Calculated distance to the site's neighbours, change in volume per atom and density of states near the Fermi level of 7 point defects in crystals that contain nitrogen are given below. Method: PBE. Program: VASP 6.6.1.

\begin{tabular}{lrrrrr}
\hline
crystal & crystal structure & defect & mean distance to neighbours (Å) & change in volume (\%) & DOS within 0.4 eV of the Fermi level (states/eV per atom) \\
\hline
NbN & WC type & 25\% Ta & 2.2294 & 0.06 & 0.11 \\
Zr3HfN4 & Pmmm & O-doped, cell of 32 atoms & 2.3686 & 0.11 & 0.32 \\
TaW2N3 & P-6m2 & C-doped, cell of 24 atoms & 2.1811 & 0.13 & 0.42 \\
TiMo3CN3 & P3m1 & 8.33\% W & 2.1263 & 0.16 & 0.50 \\
Ti2N & I4\_1/amd & C-doped, cell of 30 atoms & 2.0877 & 0.59 & 0.51 \\
Hf3TiCN3 & R3m & 16.7\% B & 2.2830 & 2.31 & 0.31 \\
Hf2Ti2AlN3 & P6\_3/mmc & 5.56\% As & 2.4898 & 2.91 & 0.31 \\
\hline
\end{tabular}

In most cases, the higher the density of states near the Fermi level, the smaller the distance to the site's neighbours. Against the tendency: density of states near the Fermi level 0.32 states/eV per atom for O-doped Zr3HfN4 and 0.11 states/eV per atom for NbN with 25% Ta, distance to the site's neighbours 2.3686 Å and 2.2294 Å. The distance to the site's neighbours of O-doped Zr3HfN4 is thus larger despite its higher density of states near the Fermi level.

The 4 crystals that contain titanium have a mean density of states near the Fermi level of 0.41 states/eV per atom, the others one of 0.28 states/eV per atom. The density of states near the Fermi level of C-doped Ti2N, 0.51 states/eV per atom, is the highest in the table. That of NbN with 25% Ta, 0.11 states/eV per atom, is the lowest.